Each row gives maximum shift of a host atom, defect formation energy and density of states near the Fermi level for one of 11 platinum interstitials. The numbers were calculated with PBEsol, using VASP.

```
crystal	crystal structure	defect	max. shift of a host atom (Å)	defect formation energy (eV)	DOS within 0.4 eV of the Fermi level (states/eV per atom)
Al2Pt	antifluorite	Pt interstitial, cell of 49 atoms	0.092	1.07	0.35
In7Pt3	Im-3m	Pt interstitial, cell of 41 atoms	0.100	2.31	0.28
PtTe	R-3m	Pt interstitial, cell of 29 atoms	0.119	1.23	0.45
CoPtSi4	R-3m	Pt interstitial, cell of 25 atoms	0.169	2.14	0.22
Pt2Si	I4/mmm	Pt interstitial, cell of 25 atoms	0.237	2.33	0.26
PtSi	Pnma	Pt interstitial, cell of 33 atoms	0.386	3.46	0.24
ZrPt4MoSi6	Pm	Pt interstitial, cell of 25 atoms	0.522	1.62	0.30
PtSnTe4	P2/m	Pt interstitial, cell of 25 atoms	0.548	0.43	0.42
Pt2Si3	P6_3/mmc	Pt interstitial, cell of 31 atoms	0.835	0.86	0.26
PdPtTe4	P2/m	Pt interstitial, cell of 25 atoms	2.477	0.25	0.45
Al4CuPt	P4/mmm	Pt interstitial, cell of 25 atoms	2.810	-2.25	0.33
```

A higher density of states near the Fermi level mostly goes with a lower defect formation energy here. The Pt interstitial in PtTe and the Pt interstitial in Al4CuPt go against this tendency. The Pt interstitial in PtTe has the higher density of states near the Fermi level (0.45 states/eV per atom against 0.33 states/eV per atom), but its defect formation energy is higher (1.23 eV against −2.25 eV). Averaged over the 5 crystals that contain silicon, the defect formation energy is 2.08 eV. For the rest it is 0.51 eV. The Pt interstitial in PtSi has the highest defect formation energy here (3.46 eV). The Pt interstitial in Al4CuPt has the lowest (−2.25 eV).

No charged defects are considered. Each energy is for atoms exchanged with the pure elements.